The volume per atom and density in this table come from LDA calculations in VASP 6.6.1 and cover 10 crystals that contain oxygen. The mean atomic mass is not a calculated result. It follows from the formula.

| crystal | structure | mean atomic mass (u) | volume per atom (Å³) | density (g/cm³) |
|---|---|---|---|---|
| CO2 | I-42d | 14.67 | 7.4 | 3.3 |
| TiO2 | I4_1/amd | 26.62 | 11.1 | 4.0 |
| LiNbO3 | cubic perovskite | 29.57 | 11.8 | 4.1 |
| SrO | CsCl type | 51.81 | 14.2 | 6.1 |
| SnO | P6_3/mmc | 67.35 | 18.2 | 6.1 |
| CuO | P4/mmm | 39.77 | 10.4 | 6.4 |
| SrAgO3 | cubic perovskite | 48.70 | 12.6 | 6.4 |
| Ga2O3 | R-3c | 37.49 | 9.5 | 6.6 |
| In2O3 | Ia-3 | 55.53 | 12.8 | 7.2 |
| CoO | WC type | 37.47 | 8.5 | 7.3 |

Where the mean atomic mass is higher, the volume per atom is usually larger too. One case against the trend: for CuO the mean atomic mass is 39.77 u and the volume per atom is 10.4 Å³, for LiNbO3 the mean atomic mass is 29.57 u and the volume per atom is 11.8 Å³. The higher mean atomic mass here comes with the smaller volume per atom. Volume per atom ranges from 7.4 Å³ for CO2 up to 18.2 Å³ for SnO.